### Crystals of three elements: density and net spin moment per atom

The following table contains density and net spin moment per atom for 8 crystals of three elements. The values were calculated with VASP 6.6.1 at the PBEsol level. Mean atomic masses are obtained from the formulas alone and were not calculated.

```
crystal	structure	mean atomic mass (u)	density (g/cm³)	net moment per atom (μB)
Li6CoSb2	P-62m	38.2	3.7	0.09
TiNiO3	R-3	30.9	5.2	0.40
V2SiN	P4/mmm	36.0	5.3	0.04
AlCoRu	Cmcm	62.3	8.3	0.63
Al2FeIr	Heusler	75.5	10.0	0.05
Co6PdRu	Pmm2	70.1	10.2	1.24
MnPtSb	P4/nmm	123.9	10.4	1.24
FePtB	Ima2	87.2	13.7	0.78
```

Where the net spin moment per atom is larger, the density is, as a rule, higher too. This tendency is not followed by Li6CoSb2 and V2SiN. Although Li6CoSb2 has the larger net spin moment per atom (0.09 μB against 0.04 μB), its density is lower (3.7 g/cm³ against 5.3 g/cm³).